Listed below are 8 single layers together with their in-plane Young's modulus, minimum direct gap and ionisation energy. Each value comes from a calculation with PBE in CP2K.

| crystal | in-plane Young's modulus (N/m) | minimum direct gap (eV) | ionisation energy (eV) |
|---|---|---|---|
| B3P2N | 164.26 | 0.909 | 4.5 |
| MgCl2 | 34.61 | 5.844 | 8.8 |
| CaCl2 | 23.73 | 6.112 | 8.4 |
| InS | 52.41 | 1.686 | 6.5 |
| HfS3 | 93.58 | 1.230 | 6.1 |
| AlBN2 | 148.68 | 3.569 | 5.4 |
| CdGeCl6 | 15.03 | 2.461 | 7.8 |
| GaClO | 90.90 | 1.480 | 8.2 |

The ionisation energy and the in-plane Young's modulus mostly move in opposite directions. A crystal with a higher ionisation energy usually has a lower in-plane Young's modulus. Compare MgCl2 and CdGeCl6: the ionisation energy is higher for MgCl2 (8.8 eV as opposed to 7.8 eV), yet the in-plane Young's modulus of MgCl2 is higher, at 34.61 N/m against 15.03 N/m.

Averaged over the 4 crystals that contain chlorine, the ionisation energy is 8.3 eV, compared with 5.6 eV for the rest. At the upper end of the ionisation energy values is MgCl2, with 8.8 eV. At the lower end is B3P2N, with 4.5 eV.